**Point defects in crystals that contain oxygen and their maximum gap near the Fermi level and maximum atomic spin moment**

Below you'll find 13 point defects in crystals that contain oxygen with their maximum gap near the Fermi level and maximum atomic spin moment. These are calculated values. The method was HSE06, run in the unnamed code. The geometries come from an earlier relaxation with r2SCAN. That is not the method behind the values here.

| crystal | crystal structure | defect | max. gap near the Fermi level (eV) | max. spin moment of an atom (μB) |
|---|---|---|---|---|
| BiFeO3 | R3c | Fe vacancy, cell of 39 atoms | 1.25 | 3.95 |
| SiGe3O8 | C2/m | Si vacancy, cell of 47 atoms | 2.68 | 0.72 |
| SnO2 | I4_1/amd | N-doped, cell of 30 atoms | 2.96 | 0.73 |
| ScNbO4 | P2/c | Ge-doped, cell of 48 atoms | 3.87 | 0.39 |
| HfTiPb2O6 | I4mm | Sb-doped, cell of 40 atoms | 2.69 | 0.60 |
| TiZnO3 | R-3 | In-doped, cell of 40 atoms | 3.79 | 0.55 |
| HfTi2VO8 | Pm | Ti vacancy (site 1 of 2), cell of 23 atoms | 1.75 | 0.68 |
| GaAgO2 | Pna2_1 | Zn-doped, cell of 32 atoms | 1.19 | 0.29 |
| GaBO3 | R-3c | Ge-doped, cell of 40 atoms | 3.43 | 0.27 |
| CaTiGeO5 | C2/c | In-doped, cell of 32 atoms | 3.83 | 0.32 |
| Ga2CdO4 | spinel | Ga vacancy, cell of 27 atoms | 1.46 | 0.44 |
| KLi4NbO5 | P-1 | Li-on-Nb antisite, cell of 44 atoms | 2.65 | 0.76 |
| Y2Ti2O7 | Fd-3m | P-doped, cell of 44 atoms | 1.81 | 0.37 |

In this set, the maximum atomic spin moment doesn't follow the maximum gap near the Fermi level in any clear direction. The maximum gap near the Fermi level ranges from 1.19 eV for Zn-doped GaAgO2 to 3.87 eV for Ge-doped ScNbO4.